Mean nearest-neighbour distance, density, effective electron mass and minimum direct gap of crystals that contain germanium

Using VASP at the r2SCAN level, the mean nearest-neighbour distance, density, effective electron mass and minimum direct gap were computed for 13 crystals that contain germanium, and the table below reports them.

```
crystal     structure  mean nearest-neighbour distance (Å)  density (g/cm³)  electron mass (mₑ)  minimum direct gap (eV)
CaCu2GeTe4      I-42m                                 2.67             5.12                0.52                      0.9
KSrGeO3F        P-6m2                                 2.03             3.30                0.55                      3.3
SrGeH2O4        I-42d                                 1.45             4.15                0.43                      5.0
K2GeF6          Fm-3m                                 2.05             3.27                0.67                      7.3
Si2GePbO8        C2/m                                 1.83             6.71                0.30                      2.0
Ge2SnN4        P2_1/m                                 1.86             5.52                0.20                      1.6
MgCdGePbO6         R3                                 1.98             7.35                0.23                      1.1
ZrGeO4          P-4m2                                 1.94             5.91                0.30                      1.7
Ge2SnTe2Se       P3m1                                 2.82             5.88                0.23                      0.7
La2MgGeO6         R-3                                 2.02             6.67                1.78                      5.0
SiGeO4             Pc                                 1.66             2.96                0.59                      5.1
Si2GeN4          Imma                                 1.82             4.98                0.32                      2.5
MgGeN2         Pna2_1                                 1.91             4.42                0.26                      3.3
```

The largest minimum direct gap in this set belongs to K2GeF6 (7.3 eV), and the smallest minimum direct gap belongs to Ge2SnTe2Se (0.7 eV). Across the table, crystals with a larger minimum direct gap mostly have a larger effective electron mass as well, although the link is not strict. The comparison between MgGeN2 and CaCu2GeTe4 departs from this pattern, since MgGeN2 has the larger minimum direct gap, 3.3 eV against 0.9 eV, while its effective electron mass is smaller, 0.26 mₑ against 0.52 mₑ. The crystals La2MgGeO6 and SiGeO4 have nearly the same minimum direct gap (5.0 eV and 5.1 eV) but clearly different values of effective electron mass, 1.78 mₑ and 0.59 mₑ respectively.